**Films that contain indium: ionisation energy, band gap and electron affinity**

The table below lists the calculated ionisation energy, band gap and electron affinity of 15 films that contain indium. All values were obtained with PBE in GPAW. All structures entered the calculations already relaxed, the relaxation having been done with r2SCAN.

| crystal | crystal structure | film | ionisation energy (eV) | band gap (eV) | electron affinity (eV) |
|---|---|---|---|---|---|
| AlInP2(100) | Pmn2_1 | 8.0 Å | 5.55 | 1.966 | 3.6 |
| InAlN2(010) | Pna2_1 | 10.0 Å | 5.45 | 1.265 | 4.2 |
| InP(11-20) | wurtzite | 6.3 Å | 5.43 | 1.356 | 4.1 |
| AlGaIn2P4(010) | Cm | 8.1 Å | 5.34 | 1.436 | 3.9 |
| InCl(001) | Cmcm | 9.0 Å | 5.24 | 1.948 | 3.3 |
| Al2InAs3(11-20) | P3m1 | 8.2 Å | 5.22 | 1.225 | 4.0 |
| InN(10-10) | wurtzite | 12.4 Å | 5.11 | 0.274 | 4.8 |
| CuInS2(110) | I-42d | 9.7 Å | 5.09 | 0.669 | 4.4 |
| AlInSbP(11-20) | R3m | 8.5 Å | 5.08 | 1.150 | 3.9 |
| AlGaInAs3(11-20) | P3m1 | 8.2 Å | 4.99 | 1.206 | 3.8 |
| In3AsPN(010) | Cm | 8.1 Å | 4.99 | 0.853 | 4.1 |
| In2SbP(11-20) | P3m1 | 8.9 Å | 4.83 | 1.112 | 3.7 |
| InAs(110) | zinc blende | 8.6 Å | 4.80 | 0.942 | 3.9 |
| In3SbP2(010) | Imm2 | 12.9 Å | 4.60 | 0.473 | 4.1 |
| InSb(10-10) | wurtzite | 15.9 Å | 4.50 | 0.365 | 4.1 |

The band gap ranges from 0.274 eV for InN(10-10) to 1.966 eV for AlInP2(100). Broadly speaking, ionisation energy and band gap increase together in this table.

The trend fails for InN(10-10) against In2SbP(11-20): InN(10-10) leads in ionisation energy (5.11 eV against 4.83 eV), but its band gap is smaller (0.274 eV against 1.112 eV). InN(10-10) and AlInSbP(11-20) have nearly the same ionisation energy, 5.11 eV and 5.08 eV, but clearly different band gaps: 0.274 eV and 1.150 eV.